**Table: bulk modulus, elastic constant C33, entropy at 298 K and basal-plane lattice thermal conductivity at 300 K of crystals that contain sodium**

Here you find 7 crystals that contain sodium, each with its bulk modulus, elastic constant C33, entropy at 298 K and basal-plane lattice thermal conductivity at 300 K. These numbers come from PET-OMAD-S calculations run in UPET 0.3.1.

```json
[
  {"crystal": "NaInSe2", "structure": "R-3m", "bulk modulus (GPa)": 41, "C33 (GPa)": 55.8, "entropy at 298 K (J/(K·mol of atoms))": 40.3, "basal-plane lattice thermal conductivity at 300 K (W/(m K))": 2.1},
  {"crystal": "NaInS2", "structure": "R-3m", "bulk modulus (GPa)": 48, "C33 (GPa)": 68.7, "entropy at 298 K (J/(K·mol of atoms))": 32.4, "basal-plane lattice thermal conductivity at 300 K (W/(m K))": 3.0},
  {"crystal": "Na2HgO2", "structure": "I4/mmm", "bulk modulus (GPa)": 45, "C33 (GPa)": 170.8, "entropy at 298 K (J/(K·mol of atoms))": 29.6, "basal-plane lattice thermal conductivity at 300 K (W/(m K))": 4.2},
  {"crystal": "NaTlO2", "structure": "R-3m", "bulk modulus (GPa)": 78, "C33 (GPa)": 109.3, "entropy at 298 K (J/(K·mol of atoms))": 27.4, "basal-plane lattice thermal conductivity at 300 K (W/(m K))": 5.2},
  {"crystal": "NaNbO3", "structure": "R3c", "bulk modulus (GPa)": 111, "C33 (GPa)": 188.7, "entropy at 298 K (J/(K·mol of atoms))": 21.4, "basal-plane lattice thermal conductivity at 300 K (W/(m K))": 3.0},
  {"crystal": "NaCoO2", "structure": "R-3m", "bulk modulus (GPa)": 152, "C33 (GPa)": 213.4, "entropy at 298 K (J/(K·mol of atoms))": 15.4, "basal-plane lattice thermal conductivity at 300 K (W/(m K))": 40.8},
  {"crystal": "NaPN2", "structure": "I-42d", "bulk modulus (GPa)": 136, "C33 (GPa)": 161.6, "entropy at 298 K (J/(K·mol of atoms))": 14.4, "basal-plane lattice thermal conductivity at 300 K (W/(m K))": 16.8}
]
```

Crystals with a higher basal-plane lattice thermal conductivity at 300 K mostly have a lower entropy at 298 K. Na2HgO2 and NaNbO3 go against this tendency. With a basal-plane lattice thermal conductivity at 300 K of 4.2 W/(m K), Na2HgO2 is above NaNbO3 (3.0 W/(m K)), while the entropy at 298 K of Na2HgO2, 29.6 J/(K·mol of atoms), is higher than that of NaNbO3, 21.4 J/(K·mol of atoms). The basal-plane lattice thermal conductivity at 300 K is highest for NaCoO2 (40.8 W/(m K)) and lowest for NaInSe2 (2.1 W/(m K)).